Here we have 15 tellurium-doped crystals. For each one the table gives the substitution energy and distance to the site's neighbours. These are calculated values, from PET-OMat-S runs in UPET 0.3.1.

\begin{tabular}{lrrrr}
\hline
crystal & crystal structure & defect & substitution energy (eV) & mean distance to neighbours (Å) \\
\hline
PtP2 & Pa-3 & Te-doped, cell of 48 atoms & 1.56 & 2.5252 \\
ZnO & wurtzite & Te-doped, cell of 36 atoms & 3.94 & 2.3609 \\
CaF2 & fluorite & Te-doped, cell of 24 atoms & 9.46 & 2.5525 \\
Al2PN & R3m & Te-doped, cell of 28 atoms & 1.62 & 2.5445 \\
AlGaCu2Se4 & I-4 & Te-doped, cell of 32 atoms & 0.62 & 2.5861 \\
Na3BrO & Pm-3m & Te-doped, cell of 40 atoms & 1.79 & 3.2165 \\
La2CuO4 & I4/mmm & Te-doped, cell of 35 atoms & 0.05 & 2.1679 \\
AuBr & Fddd & Te-doped, +2\% biaxial strain in the (110) plane, cell of 32 atoms & 0.99 & 2.5304 \\
AlP & Imm2 & Te-doped, +0.8\% biaxial strain in the (110) plane, cell of 32 atoms & 0.83 & 2.6755 \\
NbCu3Se4 & P-43m & Te-doped, cell of 32 atoms & 0.44 & 2.6239 \\
FeP & Pnma & Te-doped, +4.5\% biaxial strain in the (001) plane, cell of 32 atoms & 1.96 & 2.4776 \\
In4PN3 & P-43m & Te-doped, cell of 32 atoms & 0.74 & 2.7221 \\
In3SbP2 & P3m1 & Te-doped, cell of 24 atoms & -0.51 & 2.9055 \\
NaLiCl2O8 & Amm2 & Te-doped, cell of 24 atoms & -1.04 & 1.8388 \\
Ti3Se4 & P6\_3/m & Te-doped, cell of 28 atoms & 0.81 & 2.7644 \\
\hline
\end{tabular}

Now compare substitution energy and distance to the site's neighbours. In this table there is no clear relation between them. Which crystal has the largest distance to the site's neighbours? It is Te-doped Na3BrO, at 3.2165 Å. The smallest belongs to Te-doped NaLiCl2O8, at 1.8388 Å.